**Crystals of four elements and their volume per atom and Young's modulus**

I ran SevenNet-0 calculations in SevenNet 0.13.0 for 12 crystals of four elements. The table gives their volume per atom and Young's modulus.

| crystal | volume per atom (Å³) | Young's modulus (GPa) |
|---|---|---|
| HfZn2GeO6 (R3) | 10.847 | 214.21 |
| ZrTi2RuO8 (Immm) | 11.441 | 190.17 |
| KNaTa2O6 (P4/mmm) | 12.861 | 267.75 |
| Co2Pd2Si3Ge (Pm) | 13.652 | 125.26 |
| PbSbAsO6 (P312) | 14.298 | 108.45 |
| MgCd2CoO4 (P3m1) | 14.550 | 61.96 |
| BaSr3In4O10 (P1) | 16.559 | 107.80 |
| Na3Li4AgS4 (P-43m) | 19.592 | 32.63 |
| Cd2SiGeAs4 (I-4) | 25.693 | 41.04 |
| MnCdSeS (Cm) | 26.012 | 32.59 |
| MgZnSn2As4 (Ama2) | 27.560 | 38.11 |
| Al2Ga2Sb3As (Cm) | 28.295 | 49.60 |

The volume per atom of Al2Ga2Sb3As is the largest here, 28.295 Å³. The volume per atom of HfZn2GeO6 is the smallest, 10.847 Å³. Volume per atom and Young's modulus mostly move in opposite directions. Where the volume per atom is larger, the Young's modulus is usually lower. Against this, Al2Ga2Sb3As has a larger volume per atom than Na3Li4AgS4 (28.295 Å³ against 19.592 Å³). Its Young's modulus, 49.60 GPa, is higher than that of Na3Li4AgS4, 32.63 GPa. Averaged over the 6 crystals that contain oxygen, the volume per atom is 13.426 Å³. For the rest it is 23.467 Å³.